This table lists 8 crystals of space group Im-3m with their lattice parameter a and entropy at 298 K. All values were calculated with PBEsol in VASP 6.6.1.

```
crystal    a (Å)  entropy at 298 K (J/(K·mol of atoms))
Sc4Ag3Rh  6.6607                                   40.2
Mg3CdAg4  6.5777                                   39.6
Mg4Ag3Au  6.5454                                   38.0
Al4RhIr3  5.9730                                   26.5
Ti4Fe3Re  5.9330                                   25.6
Ti4Be3Ru  5.9261                                   21.6
Al4Ni3Rh  5.7992                                   26.4
Al4Co3Os  5.7602                                   23.0
```

The highest entropy at 298 K in the table belongs to Sc4Ag3Rh, at 40.2 J/(K·mol of atoms), and the lowest to Ti4Be3Ru, at 21.6 J/(K·mol of atoms). A higher entropy at 298 K usually goes with a larger lattice parameter a in this table, with some exceptions. For Al4Ni3Rh and Ti4Fe3Re the tendency is reversed: entropy at 298 K 26.4 J/(K·mol of atoms) against 25.6 J/(K·mol of atoms), lattice parameter a 5.7992 Å against 5.9330 Å, so Al4Ni3Rh has the higher entropy at 298 K but the smaller lattice parameter a. Averaged over the 3 crystals that contain silver, the entropy at 298 K is 39.3 J/(K·mol of atoms), against 24.6 J/(K·mol of atoms) for the rest.